The following table contains the work function and surface energy of 11 films with (100) faces. All values are calculated, using PBE in GPAW 26.7.0.

```json
[
  {"crystal": "Mg2SiSnN4(100)", "crystal structure": "I-4", "film": "11.8 Å", "work function (eV)": 5.329, "surface energy (J/m²)": 2.78},
  {"crystal": "HfSi(100)", "crystal structure": "Pnma", "film": "3.5 Å", "work function (eV)": 3.185, "surface energy (J/m²)": 2.36},
  {"crystal": "Ti2Ni2SiGe(100)", "crystal structure": "Pmn2_1", "film": "3.7 Å", "work function (eV)": 4.384, "surface energy (J/m²)": 1.97},
  {"crystal": "Ru2SiGe(100)", "crystal structure": "P2_1", "film": "9.6 Å", "work function (eV)": 4.576, "surface energy (J/m²)": 1.76},
  {"crystal": "Pt2Si(100)", "crystal structure": "I4/mmm", "film": "7.9 Å", "work function (eV)": 5.151, "surface energy (J/m²)": 1.51},
  {"crystal": "PtSi(100)", "crystal structure": "Pnma", "film": "8.5 Å", "work function (eV)": 4.927, "surface energy (J/m²)": 1.47},
  {"crystal": "YMnAs2(100)", "crystal structure": "P4/nmm", "film": "5.8 Å", "work function (eV)": 3.958, "surface energy (J/m²)": 1.21},
  {"crystal": "MgCu2O3(100)", "crystal structure": "Pmmn", "film": "6.1 Å", "work function (eV)": 4.627, "surface energy (J/m²)": 0.79},
  {"crystal": "CaAg(100)", "crystal structure": "Cmcm", "film": "6.2 Å", "work function (eV)": 3.270, "surface energy (J/m²)": 0.67},
  {"crystal": "Al5GaAs6(100)", "crystal structure": "C2/m", "film": "13.4 Å", "work function (eV)": 4.708, "surface energy (J/m²)": 0.52},
  {"crystal": "CoAuAs2S2(100)", "crystal structure": "P2_1", "film": "17.6 Å", "work function (eV)": 4.888, "surface energy (J/m²)": 0.36}
]
```

The surface energy and the work function do not appear to be related in any clear way here. Mg2SiSnN4(100) shows the largest work function, 5.329 eV, whereas HfSi(100) shows the smallest, 3.185 eV.